# Band gap, volume per atom and density of crystals of space group C2

This table holds band gap, volume per atom and density for 10 crystals of space group C2, each obtained from r2SCAN calculations run in VASP.

```
crystal	band gap (eV)	volume per atom (Å³)	density (g/cm³)
AlGa3Cd2S8	2.857	22.77	3.74
ZrHfTi2Si4Ge4	0.000	16.04	6.63
Si3Ge2SnN8	2.833	10.99	4.97
GeC3O8	5.045	8.86	3.70
Sn4Se7S	1.753	32.03	4.58
Al2GaAg3Se6	0.931	24.63	5.18
ZrTi2TaSi6Ge2	0.000	15.19	6.21
Sn4TeSeS6	1.876	31.03	3.90
AlIn3As2N2	0.194	19.48	5.85
Zn2Sn2SbAs2P	0.306	26.00	5.35
```

Where the density is higher, the band gap is usually smaller. Counterexample: Si3Ge2SnN8, density 4.97 g/cm³, band gap 2.833 eV, against Sn4Se7S, density 4.58 g/cm³, band gap 1.753 eV. The density is higher for Si3Ge2SnN8, the band gap larger.